### Band gap and mean nearest-neighbour distance computed for films that contain potassium

The table below lists the band gap and mean nearest-neighbour distance of 12 films that contain potassium, all calculated with PBE in GPAW.

| crystal | crystal structure | film | band gap (eV) | mean nearest-neighbour distance (Å) |
|---|---|---|---|---|
| RbKIBr(110) | P4/mmm | 7.1 Å | 4.058 | 3.482 |
| RbKAu2(110) | Heusler | 11.6 Å | 0.676 | 3.474 |
| KLi2(001) | – | 8 Å, Li at the surface | 0.000 | 3.249 |
| KNaTe(001) | Pnma | 4.7 Å | 1.857 | 3.135 |
| KYS2(11-20) | R-3m | 8.1 Å | 2.528 | 2.764 |
| K2O(0001) | P-3 | 4.5 Å | 0.421 | 2.630 |
| KTiS2(11-20) | R-3m | 3.7 Å | 0.340 | 2.603 |
| K2PdCl6(111) | Fm-3m | 23.0 Å | 1.214 | 2.590 |
| K2PtF6(10-10) | P-3m1 | 20.4 Å | 2.459 | 2.163 |
| K2SiBrF5(110) | – | 12 Å, Br at the surface | 1.604 | 2.048 |
| K2SiF6(110) | Fm-3m | 8.8 Å | 6.606 | 1.971 |
| KYC4(010) | C2/m | 5.8 Å | 2.336 | 1.743 |

The mean nearest-neighbour distance ranges from 1.743 Å for KYC4(010) up to 3.482 Å for RbKIBr(110). I could not find any clear connection between the band gap and the mean nearest-neighbour distance in these crystals.